Crystals of space group P3m1: calculated minimum direct gap, effective electron mass and formation energy

Listed below are the minimum direct gap, effective electron mass and formation energy of 14 crystals of space group P3m1, as calculated using AM05 and the SIESTA 5.4.2 code.

```
crystal    minimum direct gap (eV)  electron mass (mₑ)  formation energy (eV/atom)
InSbSe2                      0.719               1.382                     -0.1081
KTlSnF6                      4.443               1.270                     -2.4544
Si3SnO8                      2.903               1.024                     -2.2143
La5AlO9                      2.704               0.910                     -3.1869
YScInN3                      2.033               0.447                     -1.3579
CdSn3O4                      0.790               0.435                     -1.0877
MgBeO2                       4.355               0.398                     -2.5098
NaBiTeSe                     0.939               0.349                     -0.4568
YScGaN3                      1.732               0.348                     -1.4261
NaAsTeSe                     0.676               0.263                     -0.2518
ScInN2                       1.554               0.211                     -0.9644
ZnHgPbSe3                    1.095               0.158                     -0.3720
Zn2CdS3                      1.633               0.154                     -0.6201
AlGa2AsP2                    1.479               0.126                     -0.4017
```

- In general, a larger minimum direct gap is accompanied by a lower formation energy.
- Not all crystals follow this pattern. The minimum direct gap is larger for AlGa2AsP2 (1.479 eV) than for CdSn3O4 (0.790 eV), whereas the formation energy of AlGa2AsP2 (-0.4017 eV/atom) is higher than that of CdSn3O4 (-1.0877 eV/atom).
- Separating the 4 crystals that contain selenium from the others gives mean values of the minimum direct gap of 0.857 eV and 2.363 eV, respectively.